We calculated the mean nearest-neighbour distance and density of 6 crystals of space group Cmm2 that contain oxygen. The method was PBE+D3(BJ), and the runs were done in VASP. The mean atomic mass is given by the composition. The calculations do not produce it.

\begin{tabular}{lrrr}
\hline
crystal & mean nearest-neighbour distance (Å) & mean atomic mass (u) & density (g/cm³) \\
\hline
CuSn2O3 & 2.0464 & 58.16 & 5.8 \\
W2Se3O3 & 2.0420 & 81.57 & 5.3 \\
CdSn2O3 & 2.2063 & 66.30 & 6.5 \\
W2S3O3 & 1.9909 & 63.98 & 4.8 \\
Li2TeO3 & 1.9100 & 31.58 & 3.8 \\
MgSn2O3 & 2.0745 & 51.62 & 5.0 \\
\hline
\end{tabular}

Put the density next to the mean nearest-neighbour distance. Where the density is higher, the mean nearest-neighbour distance is mostly larger as well. CuSn2O3 and MgSn2O3 break the pattern. The density of CuSn2O3 is higher: 5.8 g/cm³ against 5.0 g/cm³. But its mean nearest-neighbour distance is smaller: 2.0464 Å against 2.0745 Å.